The table below lists the lattice parameter a and minimum direct gap of 9 crystals of space group P4mm. All values were calculated with optB88-vdW in SIESTA 5.4.2.

<table>
<tr><th>crystal</th><th>a (Å)</th><th>minimum direct gap (eV)</th></tr>
<tr><td>Ca2H2BrCl</td><td>3.8415</td><td>4.10</td></tr>
<tr><td>LuScI2O2</td><td>3.8072</td><td>2.64</td></tr>
<tr><td>CdSn3O4</td><td>4.0096</td><td>1.47</td></tr>
<tr><td>KNbO3</td><td>4.0077</td><td>2.31</td></tr>
<tr><td>LuScCl2O2</td><td>3.6927</td><td>3.96</td></tr>
<tr><td>CaTi2SnO6</td><td>3.8481</td><td>2.67</td></tr>
<tr><td>ZnPbO2</td><td>4.0490</td><td>2.01</td></tr>
<tr><td>BaCaTi2O6</td><td>3.9431</td><td>2.32</td></tr>
<tr><td>LuScBr2O2</td><td>3.7011</td><td>3.69</td></tr>
</table>

The lattice parameter a and the minimum direct gap move mostly in opposite directions: a larger lattice parameter a usually goes with a smaller minimum direct gap. The lattice parameter a of Ca2H2BrCl is larger than that of LuScBr2O2, 3.8415 Å compared with 3.7011 Å, and still its minimum direct gap is larger: 4.10 eV for Ca2H2BrCl, 3.69 eV for LuScBr2O2. With a lattice parameter a of 3.8415 Å for Ca2H2BrCl and 3.8481 Å for CaTi2SnO6, the two crystals are almost alike in this respect, yet their minimum direct gap differs markedly, 4.10 eV compared with 2.67 eV.